Calculations with EAM in LAMMPS 22 Jul 2025 provide the change in volume per atom and distance to the site's neighbours of 10 titanium-doped crystals, which are set out in the table below.

| crystal | crystal structure | defect | change in volume (%) | mean distance to neighbours (Å) |
|---|---|---|---|---|
| TaCo3Ni3Mo | Amm2 | Ti-doped, cell of 32 atoms | 1.736 | 2.6146 |
| Fe | bcc | Ti-doped, cell of 32 atoms | 0.744 | 2.5401 |
| TaNi3 | Pmmn | Ti-doped, cell of 32 atoms | 0.387 | 2.5919 |
| W | bcc | Ti-doped, cell of 32 atoms | 0.318 | 2.7481 |
| Ta | bcc | Ti-doped, cell of 32 atoms | -0.057 | 2.8709 |
| ZrNi5 | F-43m | Ti-doped, cell of 24 atoms | -0.101 | 2.7687 |
| ZrFe2 | I4_1/amd | Ti-doped, −1.5% biaxial strain in the (001) plane, cell of 24 atoms | -0.335 | 2.8660 |
| Mo | bcc | Ti-doped, cell of 32 atoms | 0.297 | 2.7374 |
| FeNi3 | Cu3Au type | Ti-doped, cell of 32 atoms | 1.414 | 2.5668 |
| WMo2 | I4/mmm | Ti-doped, cell of 27 atoms | 0.339 | 2.7451 |

Of all the crystals listed, Ti-doped TaCo3Ni3Mo shows the largest change in volume per atom (1.736 %), while the smallest change in volume per atom belongs to Ti-doped ZrFe2 (-0.335 %). The distance to the site's neighbours and the change in volume per atom tend to run in opposite directions here: a larger distance to the site's neighbours usually goes together with a smaller change in volume per atom. Ti-doped TaCo3Ni3Mo runs against this tendency: its distance to the site's neighbours of 2.6146 Å is larger than that of Ti-doped Fe (2.5401 Å), yet its change in volume per atom, 1.736 %, is larger than the 0.744 % found for Ti-doped Fe.